For 16 point defects in crystals that contain aluminium, the density of states near the Fermi level and substitution energy given here were calculated with r2SCAN, using the unnamed code.

| crystal | crystal structure | defect | DOS within 0.4 eV of the Fermi level (states/eV per atom) | substitution energy (eV) |
|---|---|---|---|---|
| AlPd | CsCl type | Pt-doped, cell of 32 atoms | 0.321 | -0.3 |
| TaAl4Ir5 | P4/mmm | Nb-doped, cell of 40 atoms | 0.192 | 0.0 |
| TiAl | P4/mmm | Hf-doped, cell of 32 atoms | 0.814 | 0.2 |
| TiAlCu2 | Heusler | Ga-doped, cell of 32 atoms | 0.421 | 0.3 |
| NbAl10Mo | R-3 | Ga-doped, cell of 48 atoms | 0.207 | 0.3 |
| NbAlCo2 | Heusler | Ga-doped, cell of 32 atoms | 0.247 | 0.4 |
| MnAlGe | P4/nmm | In-doped, cell of 24 atoms | 0.369 | 0.9 |
| SrCaZr2Al8 | R3m | Nb-doped, cell of 48 atoms | 0.431 | 1.0 |
| AlNi7 | Fm-3m | Zn-doped, cell of 32 atoms | 0.982 | 1.1 |
| TaNbAl6 | Cmmm | W-doped, −0.75% biaxial strain in the (010) plane, cell of 32 atoms | 0.147 | 1.2 |
| NbAl3 | I4/mmm | As-doped, cell of 36 atoms | 0.213 | 1.4 |
| Al3Ni2 | P-3m1 | Fe-doped, cell of 45 atoms | 0.325 | 1.7 |
| AlPt3 | Cu3Au type | Ge-doped, cell of 32 atoms | 0.553 | 1.8 |
| Ti2AlN | P6_3/mmc | W-doped, cell of 32 atoms | 0.410 | 2.0 |
| TaAlCo2 | Heusler | Pb-doped, cell of 32 atoms | 0.184 | 2.9 |
| AlMoB | Cmcm | N-doped, cell of 30 atoms | 0.236 | 3.2 |

For this set of crystals, knowing the density of states near the Fermi level gives little indication of the substitution energy. At the upper end of the density of states near the Fermi level values stands Zn-doped AlNi7, with 0.982 states/eV per atom. At the lower end stands W-doped TaNbAl6, with 0.147 states/eV per atom. Pt-doped AlPd and Fe-doped Al3Ni2 have nearly the same density of states near the Fermi level, 0.321 states/eV per atom and 0.325 states/eV per atom, yet differ clearly in substitution energy, with -0.3 eV against 1.7 eV. The energies listed apply to neutral defects, where atoms are exchanged with the pure elements.